Crystals of space group P3m1: bulk modulus and elastic constant C13

For 17 crystals of space group P3m1 I calculated the bulk modulus and elastic constant C13 with PET-OMat-S, using UPET, and collected the results below. No calculation is behind the mean atomic mass. It is read off the formula.

| crystal | mean atomic mass (u) | bulk modulus (GPa) | C13 (GPa) |
|---|---|---|---|
| Mg3HgTe2S2 | 74 | 40.1 | 28 |
| In3SbAsP | 95 | 45.0 | 26 |
| Zn6Te2Se3S | 76 | 51.1 | 29 |
| Zn3SeS2 | 57 | 63.8 | 35 |
| Si3Sn | 51 | 68.2 | 33 |
| Al4In2AsP5 | 47 | 70.8 | 36 |
| AlGa2InAs2N2 | 57 | 75.8 | 57 |
| AlGa2P3 | 43 | 77.4 | 36 |
| InCuAgPd | 98 | 91.1 | 86 |
| CdCu2O3 | 48 | 110.1 | 85 |
| ZnCoO2 | 39 | 132.4 | 97 |
| AlGaIn4N6 | 53 | 133.6 | 79 |
| Sc2AlInN4 | 36 | 140.4 | 108 |
| GaB3P2N2 | 24 | 173.9 | 48 |
| CoNi2W2Si4 | 73 | 176.2 | 155 |
| Hf3W3CN5 | 97 | 293.0 | 231 |
| TiTa4NbC6 | 78 | 298.4 | 199 |

- The highest bulk modulus belongs to TiTa4NbC6 (298.4 GPa), the lowest to Mg3HgTe2S2 (40.1 GPa).
- There is a rough trend. A higher elastic constant C13 usually comes with a higher bulk modulus.
- InCuAgPd and GaB3P2N2 go against this. InCuAgPd has the higher elastic constant C13 of the two (86 GPa against 48 GPa), yet its bulk modulus is lower: 91.1 GPa against 173.9 GPa.